Crystals with the cubic Laves structure: calculated density of states near the Fermi level and mean nearest-neighbour distance

For 7 crystals with the cubic Laves structure, we calculated the density of states near the Fermi level and mean nearest-neighbour distance with AM05, using Quantum ESPRESSO 7.5, and the results are collected in the table below. Unlike the other columns, the mean atomic mass comes from the formula rather than from the calculations.

| crystal | DOS within 0.2 eV of the Fermi level (states/eV per atom) | mean atomic mass (u) | mean nearest-neighbour distance (Å) |
|---|---|---|---|
| TaBe2 | 0.648 | 66.3 | 2.423 |
| LaMg2 | 0.940 | 62.5 | 3.256 |
| HfTa2 | 2.109 | 180.1 | 2.895 |
| TaNb2 | 0.722 | 122.3 | 2.829 |
| TaV2 | 1.300 | 94.3 | 2.635 |
| LaSc2 | 3.512 | 76.3 | 3.326 |
| ZrTa2 | 1.923 | 151.0 | 2.909 |

The values of the mean nearest-neighbour distance span from 2.423 Å, found for TaBe2, to 3.326 Å, found for LaSc2. In general, the density of states near the Fermi level is higher where the mean nearest-neighbour distance is larger, although the trend is not strict. An exception is LaMg2: its mean nearest-neighbour distance is larger than that of HfTa2 (3.256 Å against 2.895 Å), yet its density of states near the Fermi level is lower (0.940 states/eV per atom against 2.109 states/eV per atom).